**Crystals of space group I-4m2 that contain silicon: density, density of states near the Fermi level, formation energy and mean nearest-neighbour distance**

For 13 crystals of space group I-4m2 that contain silicon we computed the density, density of states near the Fermi level, formation energy and mean nearest-neighbour distance at the r2SCAN level in the unnamed plane-wave code. The results are given in the following table.

| crystal | density (g/cm³) | DOS within 0.2 eV of the Fermi level (states/eV per atom) | formation energy (eV/atom) | mean nearest-neighbour distance (Å) |
|---|---|---|---|---|
| BaMgSi3 | 3.63 | 0.29 | -0.1704 | 2.812 |
| SiSn | 5.66 | 0.38 | 0.4650 | 2.767 |
| ThGaSi | 8.54 | 0.65 | -0.6532 | 2.658 |
| PdSiGe | 6.72 | 0.51 | 0.1104 | 2.619 |
| ZrPtRuSi2 | 9.47 | 0.35 | -0.9265 | 2.482 |
| HfPtRuSi2 | 11.46 | 0.34 | -0.8329 | 2.464 |
| PdPtSi | 11.89 | 0.40 | -0.7193 | 2.464 |
| HfCoNiSi2 | 8.78 | 0.37 | -0.7343 | 2.366 |
| Si2Ge2SnC | 4.82 | 0.20 | 0.4297 | 2.254 |
| Si5C | 2.56 | 0.03 | 0.2282 | 2.168 |
| Si2GeSnC2 | 4.87 | 0.08 | 0.4218 | 2.084 |
| TiSiN | 4.42 | 0.71 | -0.5895 | 1.907 |
| SiC | 3.12 | 0.22 | 0.3987 | 1.824 |

As a rule of thumb for this table, the higher the density, the lower the formation energy, although the trend is not strict. For SiSn against BaMgSi3 it works the other way: the higher density belongs to SiSn (5.66 g/cm³ against 3.63 g/cm³), but the formation energy of SiSn is higher (0.4650 eV/atom against -0.1704 eV/atom). Looking at the formation energy, SiSn comes out on top with 0.4650 eV/atom, and ZrPtRuSi2 comes last with -0.9265 eV/atom.